Table of band gaps: crystals that contain gallium

Using VASP, the band gaps of 11 crystals that contain gallium were calculated with LAK. The results are set out in the table below. The geometries were not relaxed with the method used here but beforehand with r2SCAN. The column for mean atomic mass is included for comparison. It is fixed by the formula rather than obtained from the calculations.

```
crystal	structure	mean atomic mass (u)	band gap (eV)
Sc2Al2Ga2InN7	Imm2	35.44	2.092
ScGaN2	P3m1	35.67	2.906
AlGa2InO6	R3	37.72	3.703
Ga4C3	R-3m	44.99	0.810
AlGaAsN	P3m1	46.41	0.000
Zr10AlGaSi6	P-31m	65.41	0.000
Ga5SbAs3P	R3m	72.61	0.416
GaAg2BiS4	I-42m	77.84	1.003
AlGa3Sb2As2	Cmm2	78.69	0.700
GaInAs2	R-3m	83.60	0.000
GaIn2Bi2P	I-4m2	124.72	0.000
```

The mean band gap is 0.279 eV for the 4 crystals that contain arsenic and 1.502 eV for the rest of the table. Crystals with a larger band gap mostly have a lower mean atomic mass. The tendency has exceptions. One is AlGa3Sb2As2, which has a larger band gap than AlGaAsN (0.700 eV against 0.000 eV) but a mean atomic mass of 78.69 u, higher than the 46.41 u of AlGaAsN.